For 15 crystals that contain strontium we calculated the exciton binding energy and refractive index at 589 nm with excitons with HSE06+BSE in VASP 6.6.1, and the results are in the table below. All geometries were relaxed with HSE06 beforehand.

| crystal | structure | binding energy of the lowest direct exciton (eV) | refractive index at 589 nm, with excitons |
|---|---|---|---|
| SrTiO3 | I4/mcm | 0.39 | 2.487 |
| SrNbNO2 | P4mm | 0.42 | 2.287 |
| SrTiO3 | R-3c | 0.43 | 2.524 |
| BaSrHf2O6 | Imm2 | 0.50 | 2.155 |
| BaSrZr2O6 | Imm2 | 0.51 | 2.213 |
| Sr2NbAlO6 | P4/mmm | 0.51 | 2.156 |
| SrHfO3 | I4/mcm | 0.55 | 2.132 |
| Sr2ZrHfO6 | I4/m | 0.56 | 2.157 |
| SrZrO3 | I4/mcm | 0.56 | 2.182 |
| SrZrO3 | R-3c | 0.61 | 2.117 |
| SrHfO3 | R-3c | 0.61 | 2.062 |
| SrZrO3 | Imma | 0.64 | 2.096 |
| SrF2 | fluorite | 1.37 | 1.564 |
| SrO2 | I4/mmm | 1.55 | 1.885 |
| SrWO4 | I4_1/a | 1.86 | 1.938 |

In terms of exciton binding energy, SrTiO3 (I4/mcm) sits at the low end with 0.39 eV and SrWO4 at the high end with 1.86 eV. On the whole, the exciton binding energy and the refractive index at 589 nm with excitons move in opposite directions: a larger exciton binding energy tends to come with a lower refractive index at 589 nm with excitons. SrZrO3 (I4/mcm) and BaSrHf2O6 do not follow this. The exciton binding energy of SrZrO3 (I4/mcm) is larger (0.56 eV versus 0.50 eV), but its refractive index at 589 nm with excitons of 2.182 is higher than the 2.155 of BaSrHf2O6. We see this again for SrWO4 compared with SrF2: the exciton binding energy is 1.86 eV for SrWO4 and 1.37 eV for SrF2, so SrWO4 has the larger exciton binding energy, but the refractive index at 589 nm with excitons of SrWO4 is higher at 1.938 versus 1.564.